The volume per atom and density of crystals of space group Pnma that contain oxygen

In the following table I have gathered the volume per atom and density of 15 crystals of space group Pnma that contain oxygen, which were obtained from PET-OMat-S calculations carried out in UPET. The column for mean atomic mass follows from the formula alone and is therefore not a calculated result.

| crystal | mean atomic mass (u) | volume per atom (Å³) | density (g/cm³) |
|---|---|---|---|
| AlPO4 | 20.3 | 10.248 | 3.29 |
| LiFeAsO4 | 28.8 | 11.659 | 4.10 |
| GaPO4 | 27.4 | 11.039 | 4.13 |
| InPO4 | 35.0 | 12.934 | 4.49 |
| YScO3 | 36.4 | 12.515 | 4.83 |
| SrZrO3 | 45.4 | 14.153 | 5.32 |
| YVO3 | 37.6 | 11.663 | 5.35 |
| YCrO3 | 37.8 | 11.379 | 5.51 |
| LiHgPO4 | 43.2 | 12.631 | 5.68 |
| YCoO3 | 39.2 | 10.485 | 6.20 |
| PbHBrO | 76.0 | 20.044 | 6.30 |
| Ba2WO5 | 67.3 | 16.104 | 6.94 |
| BiBrO | 101.6 | 23.172 | 7.28 |
| CdSnO3 | 55.8 | 12.680 | 7.31 |
| WPb2O5 | 84.8 | 15.156 | 9.29 |

The volume per atom and the mean atomic mass appear to be linked, since a larger volume per atom generally comes with a higher mean atomic mass in this set. One exception can be seen when comparing InPO4 with YCoO3. Although InPO4 has the larger volume per atom (12.934 Å³ against 10.485 Å³), its mean atomic mass of 35.0 u is lower than that of YCoO3, which is 39.2 u. For the series AlPO4 10.248 Å³, GaPO4 11.039 Å³, InPO4 12.934 Å³, in which a single element moves down its group of the periodic table, each step brings an increase in volume per atom.